Calculated work function and mean nearest-neighbour distance for films that contain ruthenium

Using Quantum ESPRESSO 7.5 at the PBEsol level, we computed the work function and mean nearest-neighbour distance of 10 films that contain ruthenium. The table collects these results.

| crystal | crystal structure | film | work function (eV) | mean nearest-neighbour distance (Å) |
|---|---|---|---|---|
| Ir3Ru3S2O10(010) | – | 10 Å, S at the surface | 5.348 | 1.966 |
| VRuO4(100) | Cmmm | 13.0 Å | 5.324 | 1.883 |
| CoNiRu(010) | Imm2 | 5.3 Å | 5.074 | 2.438 |
| Rh5Ru(100) | C2/m | 11.3 Å | 5.069 | 2.617 |
| GaRu3(100) | I4/mmm | 7.4 Å | 4.904 | 2.548 |
| Al2CoRu(110) | P4/mmm | 10.3 Å | 4.887 | 2.469 |
| NiRuSi2(110) | P4/mmm | 6.2 Å | 4.804 | 2.421 |
| Al4CuRu(101) | – | 8 Å, Ru at the surface | 4.713 | 2.424 |
| TiRu(110) | – | 9 Å, Ti at the surface | 4.648 | 2.573 |
| NiCuRu2(11-20) | R-3m | 3.9 Å | 4.527 | 2.419 |

Sorting the crystals by work function does not bring any order into the mean nearest-neighbour distance. The mean nearest-neighbour distance is largest for Rh5Ru(100), at 2.617 Å, and smallest for VRuO4(100), at 1.883 Å.